Computed formation energy, density of states near the Fermi level and density for crystals of space group P4/mmm that contain oxygen

The following 18 crystals of space group P4/mmm that contain oxygen are shown with formation energy, density of states near the Fermi level and density. The calculations used WC and were run in SIESTA. Unlike the other values, the mean atomic mass follows directly from the formula.

```
crystal    formation energy (eV/atom)  DOS within 0.2 eV of the Fermi level (states/eV per atom)  density (g/cm³)  mean atomic mass (u)
Sr2NbPbO6                      −2.384                                                        0.1              6.4                 57.13
Na2TiCrO6                      −2.260                                                        0.2              3.8                 24.18
Sr2TiTaO6                      −3.385                                                        0.2              6.6                 50.01
TiVPb2O6                       −2.270                                                        0.3              8.5                 60.92
InAgO                          −0.276                                                        0.2              7.7                 79.56
La2TiBiO6                      −2.511                                                        0.5              7.1                 63.07
La2TiRuO6                      −2.934                                                        0.3              7.2                 52.28
CaNb2PbO6                      −2.623                                                        0.3              6.8                 52.91
KSrTi2O6                       −3.030                                                        0.4              4.4                 31.84
LiInO                          −1.191                                                        0.2              5.7                 45.92
NbPb2SbO6                      −1.688                                                        0.2              8.4                 72.51
TiNbPb2O6                      −2.341                                                        0.2              8.5                 65.12
TiCrPb2O6                      −2.091                                                        0.3              8.6                 61.03
Ba2NbBiO6                      −2.502                                                        0.1              7.1                 67.25
La2GePbO6                      −1.935                                                        0.5              7.5                 65.36
KSrNb2O6                       −3.013                                                        0.2              5.3                 40.85
Sr2HfNbO6                      −3.274                                                        0.2              6.7                 54.26
La2HgGeO6                      −2.005                                                        0.2              7.9                 64.70
```

The density is highest for TiCrPb2O6 (8.6 g/cm³) and lowest for Na2TiCrO6 (3.8 g/cm³). Crystals with a higher mean atomic mass mostly have a higher density too. This does not hold for Ba2NbBiO6 and TiVPb2O6. Ba2NbBiO6 has the higher mean atomic mass of the two, 67.25 u against 60.92 u. Its density of 7.1 g/cm³ is lower than the 8.5 g/cm³ of TiVPb2O6. Ba2NbBiO6 is less dense than TiVPb2O6, although its atoms are heavier. The reason is the room they take. The volume per atom is 15.737 Å³ for Ba2NbBiO6, against 11.833 Å³ for TiVPb2O6. Density is mean atomic mass over volume per atom. InAgO against TiCrPb2O6 is a further exception. For InAgO the mean atomic mass is 79.56 u, for TiCrPb2O6 it is 61.03 u, so InAgO has the higher mean atomic mass. The density of InAgO is 7.7 g/cm³, which is lower than 8.6 g/cm³. The atoms of InAgO are heavier on average than those of TiCrPb2O6. Yet InAgO is the less dense crystal. Its atoms take more room, 17.107 Å³ against 11.733 Å³. Since density is mean atomic mass divided by volume per atom, this explains it. The mean density is 7.8 g/cm³ for the 7 crystals that contain lead and 6.3 g/cm³ for the rest.